Elastic constant C33, shear modulus and density of crystals of space group P-3m1

This table contains calculated values of elastic constant C33, shear modulus and density for 11 crystals of space group P-3m1. The calculations used PBEsol and were carried out in VASP.

```
crystal     C33 (GPa)  shear modulus (GPa)  density (g/cm³)
NiRh2          479.97                  141           11.612
ZnPb2Te3        74.01                   15            8.078
YIn5N6         327.50                   99            8.042
Pb6SeS5         84.62                   32            7.856
BaPb2As2        37.54                    7            7.364
La2O3          134.02                   44            6.789
BaPb2S3         79.79                   29            6.445
ScIn2Cu3O6     357.97                   40            5.832
LiSbTe2         49.91                   21            5.807
Cs2NaI3         19.53                    5            3.931
CaMg2As2        88.01                   38            3.452
```

The highest shear modulus in the table belongs to NiRh2 (141 GPa), the lowest to Cs2NaI3 (5 GPa). Crystals with a higher elastic constant C33 mostly have a higher shear modulus as well. ZnPb2Te3 and LiSbTe2 deviate from this tendency. ZnPb2Te3 has the higher elastic constant C33 of the two (74.01 GPa against 49.91 GPa), yet its shear modulus is lower than that of LiSbTe2 (15 GPa against 21 GPa).